# Crystals of two elements: calculated volume per atom and effective electron mass

Below we give the volume per atom and effective electron mass for 12 crystals of two elements, as calculated with PBE in SIESTA. Volumes from PBE tend to be slightly larger than measured ones, which makes the densities slightly too low.

| crystal | volume per atom (Å³) | electron mass (mₑ) |
|---|---|---|
| SrSe (rock salt) | 31.5 | 0.364 |
| ZnO (rock salt) | 10.0 | 0.185 |
| LiC (Immm) | 11.9 | 0.611 |
| Ga2O3 (R-3c) | 10.2 | 0.196 |
| SiC (R3m) | 10.6 | 0.526 |
| BaF2 (Pnma) | 18.2 | 0.463 |
| SnO2 (P4_2/nmc) | 12.1 | 0.121 |
| In2O3 (R-3c) | 13.5 | 0.118 |
| SiC (P6_3mc) | 10.6 | 0.503 |
| PbF2 (Pnma) | 16.4 | 0.899 |
| Ta2O5 (Pmmn) | 14.1 | 0.458 |
| MgF2 (rutile) | 11.6 | 0.521 |

The largest effective electron mass belongs to PbF2 (0.899 mₑ) and the smallest effective electron mass to In2O3 (0.118 mₑ). The entries do not reveal a consistent dependence of the effective electron mass on the volume per atom. Although the volume per atom of LiC (11.9 Å³) is close to that of SnO2 (12.1 Å³), their effective electron mass differs clearly, at 0.611 mₑ and 0.121 mₑ. For the 5 entries that contain oxygen, the average effective electron mass comes to 0.216 mₑ, while the remaining entries average 0.555 mₑ.